## Table of densities of states at the Fermi level for crystals of space group R-3m

Using FLEUR MaX-R8.1 at the WC level, we calculated the densities of states at the Fermi level of 10 crystals of space group R-3m. The results are tabulated below. All structures were first relaxed with PBEsol and then used unchanged in the calculations. Note on the mean atomic mass: it follows from the composition and is not an output of the calculations.

```
crystal  DOS at the Fermi level (states/eV per atom)  mean atomic mass (u)
Ta2CrC2                                         0.56                 87.58
ZrTaSi2                                         0.62                 82.09
HfTaC2                                          0.28                 95.87
Ta2VC2                                          0.34                 87.37
TiTaC2                                          0.30                 63.21
TiTa2C2                                         0.23                 86.76
TaNbC2                                          0.34                 74.47
V2CO                                            0.52                 32.47
ZrTaC2                                          0.29                 74.05
LiTiO2                                          0.38                 21.70
```

The density of states at the Fermi level does not appear to follow the mean atomic mass in any consistent way here. ZrTaSi2 tops the table for density of states at the Fermi level with 0.62 states/eV per atom, while TiTa2C2 comes last with 0.23 states/eV per atom. For the 3 entries that contain titanium, the mean density of states at the Fermi level comes to 0.30 states/eV per atom. For all other entries it is 0.42 states/eV per atom.